### Ionisation energy, band gap and electron affinity of films that contain strontium

For 6 films that contain strontium, ionisation energy, band gap and electron affinity were calculated with PBEsol in SIESTA and are tabulated below. The underlying crystal structures were obtained by relaxation with PBE.

| crystal | crystal structure | film | ionisation energy (eV) | band gap (eV) | electron affinity (eV) |
|---|---|---|---|---|---|
| Sr2HfSnO6(100) | I4/m | 11.5 Å | 5.81 | 2.572 | 3.2 |
| SrHfO3(100) | I4/mcm | 5.8 Å | 5.03 | 3.819 | 1.2 |
| SrS(001) | – | 12 Å, Sr at the surface | 4.16 | 2.544 | 1.6 |
| SrCd2Sb2(11-20) | P-3m1 | 7.2 Å | 3.91 | 0.454 | 3.5 |
| SrH2(111) | fluorite | 16.9 Å | 3.72 | 1.033 | 2.7 |
| SrLaI4(001) | C2/c | 6.2 Å | 2.98 | 0.466 | 2.5 |

Extremes of band gap: SrHfO3(100) at 3.819 eV and SrCd2Sb2(11-20) at 0.454 eV. Ionisation energy and band gap tend to increase together across the table. The trend does not hold for Sr2HfSnO6(100) and SrHfO3(100): with a higher ionisation energy (5.81 eV against 5.03 eV), Sr2HfSnO6(100) has a smaller band gap (2.572 eV against 3.819 eV).